# Calculated defect formation energy and density of states near the Fermi level of point defects in crystals that contain aluminium

Given: the defect formation energy and density of states near the Fermi level of 13 point defects in crystals that contain aluminium, as calculated with PBE in VASP.

| crystal | crystal structure | defect | defect formation energy (eV) | DOS within 0.4 eV of the Fermi level (states/eV per atom) |
|---|---|---|---|---|
| Al2CuAg | P2/m | Cu vacancy, cell of 31 atoms | 0.66 | 0.354 |
| Al3NiCu2 | P2/m | Al vacancy (next to 6 Cu and 2 Ni), cell of 23 atoms | 0.94 | 0.265 |
| Al2RuB6 | R-3m | Al vacancy, cell of 35 atoms | −1.56 | 0.249 |
| AlWBi | I4mm | Bi-on-W antisite, cell of 27 atoms | 2.39 | 0.387 |
| AlGeAsSe | P4/mmm | As-on-Ge antisite, cell of 32 atoms | 0.46 | 0.238 |
| AlFe3 | Fm-3m | Al vacancy, cell of 31 atoms | 2.49 | 0.861 |
| AlAgTe2 | R-3m | Ag-on-Al antisite, cell of 52 atoms | 0.80 | 0.376 |
| ZrAlB4 | Pmmm | Al-on-Zr antisite, cell of 24 atoms | 3.19 | 0.189 |
| Zr3AlN | Cmcm | Al-on-Zr antisite (15-fold site), cell of 30 atoms | 1.88 | 0.600 |
| Al5Co | P2/m | Al-on-Co antisite, +2% biaxial strain in the (001) plane, cell of 24 atoms | 1.00 | 0.414 |
| Al4Ni3 | C2/m | Al vacancy (site 1 of 2), cell of 34 atoms | 2.34 | 0.521 |
| TiNbAl2Ru4 | R-3m | B interstitial, cell of 33 atoms | 1.06 | 0.226 |
| Ti2AlCu | Pmmm | Cu-on-Al antisite, cell of 32 atoms | 0.82 | 1.038 |

The highest density of states near the Fermi level belongs to the Cu-on-Al antisite in Ti2AlCu, at 1.038 states/eV per atom, and the lowest density of states near the Fermi level to the Al-on-Zr antisite in ZrAlB4, at 0.189 states/eV per atom. In this table, defect formation energy and density of states near the Fermi level show no clear relation.